**Computed formation energy and band gap of crystals of space group Imm2 that contain sulfur**

The table lists the formation energy and band gap of 9 crystals of space group Imm2 that contain sulfur, which we calculate with PBE in VASP.

```
crystal    formation energy (eV/atom)  band gap (eV)
LiInCuS3                        -0.36          0.000
KInCuS3                         -0.36          0.000
PtSnSe2S2                       -0.37          0.478
Mn2HgS3                         -0.39          0.000
Zn5Se2S3                        -0.50          0.000
Pb5Se2S3                        -0.55          0.516
Co4S5F3                         -0.65          0.000
Mg5TeSeS3                       -1.25          1.642
Mg3Se2S                         -1.30          2.639
```

Grouping the 5 crystals that contain selenium gives a mean formation energy of -0.79 eV/atom. Outside this group the mean is -0.44 eV/atom. The table shows a tendency for the formation energy to decrease as the band gap increases. A case that does not fit is the comparison of PtSnSe2S2 (band gap 0.478 eV, formation energy -0.37 eV/atom) with Co4S5F3 (band gap 0.000 eV, formation energy -0.65 eV/atom), where the larger band gap is accompanied by a higher formation energy. The method PBE tends to yield band gaps smaller than those found in measurements.